For 15 crystals of space group P3m1, the minimum optical phonon frequency and elastic constant C44 were calculated with GFN1-xTB, using tblite 0.8.0, and the results are collected in the table.

| crystal | min. optical phonon at Γ (cm⁻¹) | C44 (GPa) |
|---|---|---|
| ZrW3Se5S3 | 13.9 | 10.9 |
| Si3Sn13 | 15.9 | 16.2 |
| Ge5Sn7 | 18.1 | 16.3 |
| In3TlAs4 | 18.1 | 12.2 |
| SiGe3Sn2 | 20.2 | 19.1 |
| Si2GeSn3 | 24.4 | 18.0 |
| SiGeSn2 | 25.5 | 17.5 |
| Si6Ge9Sn | 26.6 | 27.8 |
| In3AsP2 | 29.3 | 18.0 |
| AlGa2In3P6 | 32.6 | 24.2 |
| Al2GaIn3P6 | 34.4 | 26.8 |
| SiGe4Sn | 35.6 | 27.8 |
| TiGe3C4 | 86.0 | 57.9 |
| Si4GeC5 | 117.4 | 110.1 |
| SiC2 | 215.5 | 155.3 |

Crystals with a higher elastic constant C44 tend to have a higher minimum optical phonon frequency as well. Compare SiGe3Sn2 with SiGeSn2: although SiGe3Sn2 has the higher elastic constant C44, 19.1 GPa as opposed to 17.5 GPa, its minimum optical phonon frequency (20.2 cm⁻¹) is lower than that of SiGeSn2 (25.5 cm⁻¹). In the minimum optical phonon frequency column, the top value is found for SiC2 and the bottom value for ZrW3Se5S3, 215.5 cm⁻¹ and 13.9 cm⁻¹ respectively.